# Overview of the calculated band gap and refractive index of crystals of four elements

Calculations with r2SCAN+D3(BJ), carried out in the unnamed code, provided the band gap and refractive index of the 8 crystals of four elements given in the table. The structures used here were obtained from a previous relaxation with r2SCAN. The column for the mean atomic mass contains no calculated results, since this quantity is determined by the formula.

| crystal | band gap (eV) | long-wavelength refractive index | mean atomic mass (u) |
|---|---|---|---|
| Cs2BiSbO4 (C2) | 2.66 | 1.876 | 83 |
| Ag2BiSbO4 (C2) | 1.35 | 2.366 | 76 |
| K2BiSbO4 (C2) | 2.09 | 1.942 | 59 |
| Na2BiSbO4 (C2) | 1.53 | 2.107 | 55 |
| InGaZnO4 (R3m) | 1.77 | 2.020 | 45 |
| Si3GeSn2N8 (Cc) | 2.47 | 2.164 | 36 |
| ScZnGaO4 (R3m) | 2.94 | 2.010 | 35 |
| ZnAlGaO4 (R3m) | 2.52 | 1.902 | 32 |

The band gaps and refractive indices in the table are broadly anticorrelated: crystals with a larger band gap mostly show a lower refractive index. One deviation from the trend is found when Si3GeSn2N8 is compared with InGaZnO4: with a larger band gap (2.47 eV against 1.77 eV), Si3GeSn2N8 nevertheless has a refractive index that is higher (2.164 against 2.020).

Another deviation is observed for ScZnGaO4 and ZnAlGaO4. The larger band gap is obtained for ScZnGaO4 (2.94 eV, against 2.52 eV for ZnAlGaO4), but the refractive index of ScZnGaO4, 2.010, is higher than the value of 1.902 obtained for ZnAlGaO4. The refractive index ranges from 1.876 for Cs2BiSbO4 to 2.366 for Ag2BiSbO4.